Band gaps for a set of crystals of space group P6_3/mmc

For 8 crystals of space group P6_3/mmc, we collect here the band gaps as obtained from r2SCAN+D3(BJ) calculations carried out in GPAW. The structures used here had previously been relaxed with PBEsol. The mean atomic mass listed in the table follows from the formula alone and was not computed.

```
crystal  mean atomic mass (u)  band gap (eV)
Na3Bi                      69          0.323
Na3P                       25          0.981
CuAu2                     152          0.000
BaO                        77          2.573
Ag                        108          0.000
Ge                         73          0.246
BaTl2                     182          0.000
Sn                        119          0.000
```

In most cases, a crystal with a higher mean atomic mass than another has a smaller band gap. An example of an exception is provided by BaO and Na3Bi. The mean atomic mass is higher for BaO (77 u) than for Na3Bi (69 u), but the band gap is larger for BaO, at 2.573 eV against 0.323 eV.